The table lists the elastic constant C13 and shear modulus of 14 crystals of three elements, all calculated with PBE in VASP 6.6.1.

| crystal | structure | C13 (GPa) | shear modulus (GPa) |
|---|---|---|---|
| TaInS2 | P-6m2 | 6.12 | 27 |
| HfTi2N3 | P-3m1 | 170.93 | 171 |
| LaSc3O6 | R3 | 89.20 | 67 |
| La2PN | P4/mmm | 42.12 | 54 |
| ZnBe3O4 | I-42m | 141.51 | 106 |
| AlGa3P4 | P-4m2 | 54.77 | 50 |
| Al3GaO6 | R3 | 109.18 | 128 |
| Sc2GaN3 | I4/mmm | 130.60 | 134 |
| RbKBr2 | P4/mmm | 4.39 | 7 |
| CdPbSe2 | R-3m | 40.34 | 21 |
| CrAgS2 | R3m | 59.52 | 29 |
| LiYTe2 | R3m | 12.55 | 4 |
| Na3I2Cl | P-3m1 | 11.87 | 9 |
| CsRbBr2 | R-3m | 8.58 | 6 |

The shear modulus ranges from 4 GPa for LiYTe2 to 171 GPa for HfTi2N3. In general, the elastic constant C13 is higher where the shear modulus is higher, though not in every case. Compare TaInS2 with LiYTe2: a higher shear modulus for TaInS2 (27 GPa against 4 GPa) comes with a lower elastic constant C13 (6.12 GPa against 12.55 GPa). For the shear modulus, the mean is 120 GPa over the 3 crystals that contain nitrogen and 41 GPa over all others.